Calculations with PBE in GPAW gave the longitudinal speed of sound, density and bulk modulus shown here for 8 crystals of space group P4/mmm.

```
crystal  longitudinal speed of sound (km/s)  density (g/cm³)  bulk modulus (GPa)
PdPt                                  4.193           16.252              210.06
FeSi2                                 8.358            4.907              181.02
AgPd                                  4.059           10.830              126.66
Sn2TeS                                3.799            5.654               45.32
LiAgCl2                               3.717            3.770               37.73
Na2BrF                                4.002            2.798               24.91
RbKCl2                                3.289            2.720               18.23
KNaH2                                 5.007            1.419               17.59
```

The highest bulk modulus in the table belongs to PdPt (210.06 GPa), the lowest bulk modulus to KNaH2 (17.59 GPa). A higher density mostly goes with a higher bulk modulus in this set. The tendency does not hold in every case. Compare AgPd and FeSi2: the former has the higher density (10.830 g/cm³ against 4.907 g/cm³), but its bulk modulus is lower (126.66 GPa against 181.02 GPa).

As a rule, volumes calculated with PBE are slightly larger than measured, which makes the densities slightly too low.